Properties of films that contain arsenic: minimum direct gap, ionisation energy and electron affinity

Calculations with PBE0 in the unnamed code supplied the minimum direct gap, ionisation energy and electron affinity shown below for 6 films that contain arsenic. The calculations start from structures relaxed beforehand with PBE.

| crystal | crystal structure | film | minimum direct gap (eV) | ionisation energy (eV) | electron affinity (eV) |
|---|---|---|---|---|---|
| Ga5As2P3(11-20) | R3m | 7.9 Å | 2.99 | 5.97 | 3.46 |
| Ga2InAs2P(11-20) | P3m1 | 10.3 Å | 2.29 | 5.75 | 3.55 |
| Al2Ga3SbAs4(010) | Imm2 | 8.3 Å | 2.28 | 5.58 | 3.45 |
| Al2Ga2SbAs3(11-20) | R3m | 10.4 Å | 2.20 | 5.62 | 3.78 |
| Ga4SbAsP2(11-20) | R3m | 10.2 Å | 2.10 | 5.54 | 3.64 |
| InAs(110) | zinc blende | 19.7 Å | 1.40 | 5.52 | 4.12 |

There is a general tendency for the ionisation energy to be higher in crystals with a larger minimum direct gap. The tendency does not hold for Al2Ga3SbAs4(010) and Al2Ga2SbAs3(11-20). With a minimum direct gap of 2.28 eV, Al2Ga3SbAs4(010) exceeds Al2Ga2SbAs3(11-20) (2.20 eV), while its ionisation energy of 5.58 eV is lower than the 5.62 eV of Al2Ga2SbAs3(11-20). Crystals that contain phosphorus, 3 in number, show a mean minimum direct gap of 2.46 eV, compared with 1.96 eV for the rest. No crystal in the table exceeds the minimum direct gap of Ga5As2P3(11-20), which is 2.99 eV, and none falls below that of InAs(110), which is 1.40 eV.